# Calculated values for crystals of space group Pm: degree of spin polarisation near the Fermi level, lattice parameter c and density

Collected below are the degree of spin polarisation near the Fermi level, lattice parameter c and density of 7 crystals of space group Pm, obtained from PBEsol calculations carried out with the unnamed code.

| crystal | degree of spin polarisation (%) | c (Å) | density (g/cm³) |
|---|---|---|---|
| Ba2VSbO6 | 73.8 | 7.20 | 5.168 |
| Ba2VBiO6 | 73.3 | 7.27 | 5.769 |
| V2Pd3PtGe2 | 52.7 | 5.69 | 11.048 |
| FePd3B4 | 14.3 | 6.17 | 9.080 |
| FeNi3B4 | 8.5 | 5.66 | 7.337 |
| FeCo3B4 | 3.5 | 5.51 | 7.538 |
| FePt3B4 | 0.9 | 6.18 | 14.353 |

At the upper end of the degree of spin polarisation near the Fermi level values stands Ba2VSbO6 with 73.8 %. The lower end is held by FePt3B4, with 0.9 %. Where the degree of spin polarisation near the Fermi level is higher, the density is usually lower. A comparison of V2Pd3PtGe2 with FeNi3B4 runs the other way. With 52.7 % against 8.5 %, the degree of spin polarisation near the Fermi level of V2Pd3PtGe2 is higher, while its density, 11.048 g/cm³ against 7.337 g/cm³, is higher. In the series FeNi3B4 8.5 %, FePd3B4 14.3 %, FePt3B4 0.9 %, one element is replaced at each step by the next member down its group, but the degree of spin polarisation near the Fermi level does not change in one direction throughout.